## Density of states near the Fermi level and surface energy for a set of films with (100) faces that contain tin

For 9 films with (100) faces that contain tin, we calculated the density of states near the Fermi level and surface energy with PBE, using SIESTA. The results are collected in the table.

```
crystal          crystal structure   film  DOS within 0.2 eV of the Fermi level (states/eV per atom)  surface energy (J/m²)
Li7Sn2(100)                   Cmmm  9.7 Å                                                      0.235                   0.62
Al3Sn(100)                  I4/mmm  4.3 Å                                                      0.422                   0.59
CuAu3Sn4(100)                 C2/m  5.5 Å                                                      0.442                   0.87
Cu2AuPdSn2(100)               I4mm  4.0 Å                                                      0.452                   1.04
IrSnO4(100)                   Cmmm  6.6 Å                                                      0.469                   1.26
NiRuSiSn(100)               Pmn2_1  7.4 Å                                                      0.519                   1.77
LaCu2Sn2(100)               P4/nmm  9.0 Å                                                      0.553                   1.00
Ti2SiSn(100)                Pmn2_1  5.7 Å                                                      0.733                   1.46
Sc2Ni2Sn(100)               P4/mbm  3.6 Å                                                      0.786                   1.62
```

In most cases, the crystals whose surface energy is higher are also those whose density of states near the Fermi level is higher. Not every pair fits. Take IrSnO4(100) (surface energy 1.26 J/m², density of states near the Fermi level 0.469 states/eV per atom) and LaCu2Sn2(100) (surface energy 1.00 J/m², density of states near the Fermi level 0.553 states/eV per atom): IrSnO4(100) has the higher surface energy, yet its density of states near the Fermi level is lower.